The table below lists the bulk modulus, shear modulus and lattice parameter a of 12 crystals of space group P2_1, as I calculated them with r2SCAN in the unnamed plane-wave code. No calculation was needed for the mean atomic mass, since the formula fixes it.

```
crystal   bulk modulus (GPa)  shear modulus (GPa)  a (Å)  mean atomic mass (u)
Co2SiGe                  208                  106  4.477                 54.65
NiRuSi2                  230                  107  4.559                 53.98
Mn2SiGe                  139                   91  4.658                 52.65
Ru2SiGe                  202                  101  4.773                 75.71
Re2SiGe                  245                   89  4.833                118.28
YNbO4                    142                   78  5.199                 40.97
SiGeN2O                  103                   82  5.355                 28.95
HfSiN2O                   86                   45  5.850                 50.12
Zr2TeSO2                 122                   46  5.900                 62.35
ZrSiN2O                   76                   41  5.903                 32.66
SiSn                      54                   42  6.304                 73.40
GeSn                      47                   36  6.344                 95.67
```

Of the crystals listed, NiRuSi2 has the highest shear modulus (107 GPa) and GeSn the lowest shear modulus (36 GPa). The shear modulus and the lattice parameter a tend to move in opposite directions, with some exceptions. I note NiRuSi2 and Co2SiGe as one departure from the rule. The shear modulus of NiRuSi2 (107 GPa) is higher than that of Co2SiGe (106 GPa), and still its lattice parameter a, 4.559 Å, is larger than 4.477 Å. A mean shear modulus of 78 GPa is found for the 9 crystals that contain silicon, against 53 GPa for the remaining ones.